### Substitution energy, maximum gap near the Fermi level and change in volume per atom of palladium-doped crystals

For 11 palladium-doped crystals we calculated the substitution energy, maximum gap near the Fermi level and change in volume per atom with PBEsol in the unnamed plane-wave code, and the table collects those values.

| crystal | crystal structure | defect | substitution energy (eV) | max. gap near the Fermi level (eV) | change in volume (%) |
|---|---|---|---|---|---|
| Si3N4 | P31c | Pd-doped, cell of 28 atoms | 7.8 | 2.111 | 2.53 |
| ZnO | wurtzite | Pd-doped, cell of 36 atoms | 4.5 | 0.233 | 1.29 |
| SiC | P6_3mc | Pd-doped, cell of 48 atoms | 4.9 | 0.249 | 1.14 |
| Cu2O | Pn-3m | Pd-doped, cell of 24 atoms | 0.5 | 0.209 | 1.04 |
| CuSbS2 | Pnma | Pd-doped, cell of 32 atoms | 0.7 | 0.388 | 0.68 |
| TiO2 | I4_1/amd | Pd-doped, cell of 30 atoms | 9.1 | 1.649 | 0.55 |
| ZrO2 | P4_2/nmc | Pd-doped, cell of 48 atoms | 10.4 | 1.880 | 0.52 |
| HfTiO4 | I-4m2 | Pd-doped, cell of 30 atoms | 9.0 | 1.410 | 0.52 |
| KY2CuS4 | Cmcm | Pd-doped, cell of 32 atoms | 0.7 | 0.737 | 0.45 |
| SrTiO3 | I4/mcm | Pd-doped, cell of 40 atoms | 8.5 | 1.243 | 0.03 |
| CaF2 | fluorite | Pd-doped, cell of 24 atoms | 9.5 | 3.433 | 0.00 |

So maximum gap near the Fermi level and substitution energy tend to rise together, and a larger maximum gap near the Fermi level generally means a higher substitution energy. If you compare Pd-doped Si3N4 with Pd-doped TiO2, it goes against the trend. Pd-doped Si3N4 has the larger maximum gap near the Fermi level (2.111 eV against 1.649 eV), and still its substitution energy (7.8 eV) is lower than that of Pd-doped TiO2 (9.1 eV). The 3 crystals that contain copper have a mean substitution energy of 0.6 eV, and the rest have one of 8.0 eV. For substitution energy, the two ends are Pd-doped ZrO2 at 10.4 eV and Pd-doped Cu2O at 0.5 eV.

All defects here carry no charge. Their energies assume that atoms are exchanged with the pure elements.